**Summary of density, mean nearest-neighbour distance and minimum direct gap for crystals that contain magnesium**

The following table summarises density, mean nearest-neighbour distance and minimum direct gap for 18 crystals that contain magnesium. The values were computed in Quantum ESPRESSO at the PBEsol level.

| crystal | density (g/cm³) | mean nearest-neighbour distance (Å) | minimum direct gap (eV) |
|---|---|---|---|
| Li6MgF8 (Fm-3m) | 2.66 | 1.99 | 8.40 |
| Mg4TiSiO8 (F-43m) | 3.57 | 1.83 | 4.68 |
| MgZrO3 (R-3) | 4.71 | 2.04 | 4.60 |
| MgZrB2O6 (R-3) | 3.92 | 1.53 | 4.39 |
| MgZrO3 (Pnma) | 4.77 | 2.05 | 4.04 |
| La2MgTiO6 (P2_1/c) | 6.14 | 2.05 | 3.27 |
| LaMg2TaO6 (C2/m) | 5.80 | 2.00 | 3.26 |
| MgTiO3 (I4/mcm) | 3.86 | 1.98 | 2.31 |
| MgSc2GeO6 (P4/mmm) | 4.62 | 1.95 | 1.89 |
| Mg3AsN (Pm-3m) | 3.61 | 2.28 | 1.45 |
| MgGe2SnN4 (Cm) | 5.36 | 1.91 | 1.45 |
| MgCu2SiSe3S (Cm) | 4.51 | 2.27 | 0.99 |
| Mg2CdHgTe4 (Cm) | 5.33 | 2.79 | 0.93 |
| MgCd3Se2S2 (R3m) | 4.67 | 2.55 | 0.79 |
| Mg3TeC (Pm-3m) | 3.98 | 2.41 | 0.69 |
| Mg3HgTe4 (R3m) | 4.83 | 2.79 | 0.67 |
| MgZnPb3Te5 (Cm) | 7.19 | 2.85 | 0.51 |
| MgCd2O3 (P3m1) | 5.58 | 2.08 | 0.20 |

A larger mean nearest-neighbour distance mostly goes with a smaller minimum direct gap. One departure from this is found for MgZrO3 (Pnma) compared with MgGe2SnN4. The mean nearest-neighbour distance is larger for MgZrO3 (Pnma) (2.05 Å against 1.91 Å), but the minimum direct gap is larger (4.04 eV against 1.45 eV). Nearly equal values of the mean nearest-neighbour distance are found for MgZrO3 (Pnma) and MgCd2O3 (2.05 Å, 2.08 Å), but the minimum direct gap is clearly different (4.04 eV against 0.20 eV). Of the crystals listed, MgZnPb3Te5 has the largest mean nearest-neighbour distance, at 2.85 Å, and MgZrB2O6 the smallest, at 1.53 Å.